Listed below are 7 point defects in crystals that contain silicon together with their maximum atomic spin moment and gap between filled and empty levels, as calculated in VASP 6.6.1 at the optB88-vdW level. We take the structures as relaxed with r2SCAN, a separate method from the one behind the tabulated values.

| crystal | crystal structure | defect | max. spin moment of an atom (μB) | gap between filled and empty levels (eV) |
|---|---|---|---|---|
| MgSiAs2 | I-42d | Ge-doped, cell of 32 atoms | 0.24 | 0.1 |
| SiC | P6_3mc | Mo-doped, cell of 48 atoms | 1.45 | 0.1 |
| CaSiO3 | cubic perovskite | Bi-doped, cell of 40 atoms | 0.30 | 0.0 |
| MgSiAs2O8 | Amm2 | H interstitial, cell of 25 atoms | 0.21 | 0.1 |
| BeSiN2 | Pna2_1 | In-doped, cell of 32 atoms | 0.17 | 0.0 |
| Si5GeN8 | Pm | N vacancy (site 2 of 8), cell of 27 atoms | 0.21 | 0.2 |
| LaTaSi2O8 | I-4m2 | La vacancy, cell of 47 atoms | 0.23 | 0.0 |

For the maximum atomic spin moment, the extremes are Mo-doped SiC (1.45 μB) and In-doped BeSiN2 (0.17 μB), the former being the largest and the latter the smallest. We find no clear pattern linking the gap between filled and empty levels to the maximum atomic spin moment in this set.